# Table of volume per atom and density across crystals with the hcp structure

This memo covers 13 crystals with the hcp structure. Their volume per atom and density come from LDA calculations run in the unnamed plane-wave code and are given in the table that follows.

| crystal | volume per atom (Å³) | density (g/cm³) |
|---|---|---|
| Ca | 38.3 | 1.74 |
| Mg | 21.6 | 1.86 |
| Mn | 10.1 | 9.08 |
| Nb | 17.6 | 8.75 |
| Hg | 22.1 | 15.06 |
| Ag | 16.1 | 11.16 |
| Cd | 20.1 | 9.29 |
| Mo | 15.3 | 10.40 |
| Ta | 17.7 | 17.00 |
| V | 12.9 | 6.56 |
| Te | 28.8 | 7.35 |
| Pt | 14.8 | 21.81 |
| Pb | 28.8 | 11.93 |

- The density spans a range from 1.74 g/cm³ for Ca up to 21.81 g/cm³ for Pt.
- The density and the volume per atom of these crystals do not follow each other in any clear way.
- Dividing the mean atomic mass (in u) by the volume per atom (in Å³) and multiplying by 1.6605 gives the density in g/cm³.